The table below lists change in volume per atom, distance to the site's neighbours and substitution energy for 17 point defects in crystals that contain chromium, calculated with MACE-MPA-0 in MACE.

```
crystal,crystal structure,defect,change in volume (%),mean distance to neighbours (Å),substitution energy (eV)
Cr3Ge2,P-6m2,"Si-doped, cell of 30 atoms",-0.875,2.3388,-0.332
CrCo2Si,Heusler,"Mn-doped, cell of 32 atoms",-0.360,2.4471,-0.558
NbCrN,P4/nmm,"Mn-doped, cell of 24 atoms",-0.355,2.0573,0.241
TiCr2,cubic Laves,"Mn-doped, cell of 24 atoms",-0.183,2.4087,-0.332
CrWSi4,C2/m,"Co-doped, cell of 36 atoms",-0.157,2.5675,1.182
TaCr2,cubic Laves,"Mn-doped, cell of 24 atoms",-0.108,2.4429,-0.254
Cr3Si,Pm-3n,"Mn-doped, cell of 32 atoms",-0.015,2.6111,-0.037
TiCrC2,R-3m,"Fe-doped, cell of 28 atoms",0.058,2.0057,1.392
NaCrSe2,R-3m,"Ti-doped, cell of 28 atoms",0.184,2.6159,-1.471
CrB,Cmcm,"Cu-doped, cell of 24 atoms",0.401,2.1916,2.294
CrMo3N4,P-6m2,"Cu-doped, cell of 32 atoms",0.614,2.1590,2.064
CrN,I4/mmm,"S-doped, cell of 32 atoms",1.028,2.2843,0.935
Cr23C6,Fm-3m,"W-doped, cell of 29 atoms",1.167,2.5808,1.086
Cr2Al,I4/mmm,"Sn-doped, cell of 27 atoms",1.470,2.8020,1.274
TiCrAlC,P6_3mc,"Zr-doped, cell of 32 atoms",1.603,2.2298,0.904
TaCr3CN3,P3m1,"Si-doped, cell of 32 atoms",2.371,2.3633,1.537
Ti3CrN4,P4/mmm,"S-doped, cell of 32 atoms",3.798,2.2804,2.461
```

The table shows a tendency for substitution energy to be higher where change in volume per atom is larger. The tendency does not hold for Ti-doped NaCrSe2 and Mn-doped NbCrN. With change in volume per atom values of 0.184 % and −0.355 %, the substitution energy of Ti-doped NaCrSe2 is lower: −1.471 eV against 0.241 eV.